Effective electron mass, density, minimum direct gap and mean nearest-neighbour distance of crystals of space group C2/m

For 10 crystals of space group C2/m we have calculated the effective electron mass, density, minimum direct gap and mean nearest-neighbour distance with r2SCAN, using VASP, and the results are collected in the following table.

```
crystal,electron mass (mₑ),density (g/cm³),minimum direct gap (eV),mean nearest-neighbour distance (Å)
Mg3ZnS4,0.355,3.217,2.534,2.5661
Ba2LaNbO6,0.814,6.191,3.699,2.1806
YAl2InN4,0.519,5.967,2.443,2.1220
Sn2OF5,0.492,5.053,2.994,2.0120
Y2Hf2O7,0.485,6.067,5.070,2.0084
LuGaO3,0.351,8.040,3.839,1.9998
Li5SbO5,0.567,3.711,4.223,1.9596
Mg2Ge3O8,0.344,4.870,4.381,1.8927
MgZnSiO4,0.384,4.113,4.076,1.7698
Y2Si2O7,0.547,4.004,5.443,1.7414
```

The minimum direct gap tends to run against the mean nearest-neighbour distance. Crystals whose mean nearest-neighbour distance is larger mostly show a smaller minimum direct gap, though not in every case. Exceptions exist, and Y2Hf2O7 and MgZnSiO4 provide one. Although Y2Hf2O7 has the larger mean nearest-neighbour distance of the two, 2.0084 Å against 1.7698 Å, its minimum direct gap of 5.070 eV is larger than that of MgZnSiO4, 4.076 eV.

Sn2OF5 and Y2Hf2O7 have nearly the same mean nearest-neighbour distance, 2.0120 Å and 2.0084 Å, but clearly different minimum direct gap: 2.994 eV for Sn2OF5 and 5.070 eV for Y2Hf2O7. The largest mean nearest-neighbour distance in the table belongs to Mg3ZnS4 (2.5661 Å), the smallest to Y2Si2O7 (1.7414 Å). These calculations do not tell us whether every crystal listed can be made. Some of them have so far existed only on paper.